Below are minimum direct gaps of 8 crystals of space group P-3m1. The values come from PBEsol calculations run in CP2K. These calculations start from structures relaxed with r2SCAN. Atomic masses were taken from the formulas. They are not calculation output.

```
crystal     minimum direct gap (eV)  mean atomic mass (u)
K2TiF6                          5.0                    27
K2GeF6                          6.2                    29
Ca3HfTi2O9                      2.5                    36
AlInCu2O4                       1.3                    42
MgHfIn2O6                       1.4                    53
Ba3HfTi2O9                      2.3                    55
In2O3                           0.6                    56
HfTi2Pb3O9                      2.1                    69
```

The largest minimum direct gap in the table belongs to K2GeF6 (6.2 eV), the smallest to In2O3 (0.6 eV). In most pairs of crystals, the one with the higher mean atomic mass has the smaller minimum direct gap. An exception: Ba3HfTi2O9 has a higher mean atomic mass than AlInCu2O4 (55 u, 42 u), while its minimum direct gap of 2.3 eV is larger than the 1.3 eV of AlInCu2O4. For the 3 crystals that contain indium, the mean minimum direct gap comes to 1.1 eV. The other crystals give 3.6 eV.